Crystals of three elements and their calculated Debye temperature and formation energy

Calculations with PBEsol in the unnamed code provide the Debye temperature and formation energy of the 13 crystals of three elements compiled below.

| crystal | structure | elastic Debye temperature (K) | formation energy (eV/atom) |
|---|---|---|---|
| Al3InN4 | I4/mmm | 854.85 | -0.7882 |
| Ta3WN4 | P-6m2 | 578.11 | -1.0794 |
| NaAgCl2 | Pmmm | 203.93 | -1.1341 |
| MgHgTe2 | I-42d | 151.08 | -0.4727 |
| ScGaO3 | R-3c | 571.10 | -2.6459 |
| Ti2SnO6 | C2 | 204.24 | -2.4463 |
| Zn5Cd2Se7 | R3m | 238.08 | -0.6190 |
| Ta3VO10 | P1 | 435.14 | -2.7208 |
| Al5InAs6 | C222 | 347.00 | -0.3931 |
| Ti2Al3C4 | P6_3/mmc | 925.82 | -0.4324 |
| VCo2Si2 | I4/mmm | 528.06 | -0.3990 |
| Hg4SeS3 | Cm | 157.63 | -0.1949 |
| Hf2Nb4C3 | C2/m | 443.71 | -0.6009 |

In this set, formation energy and Debye temperature do not appear to be related in any clear way.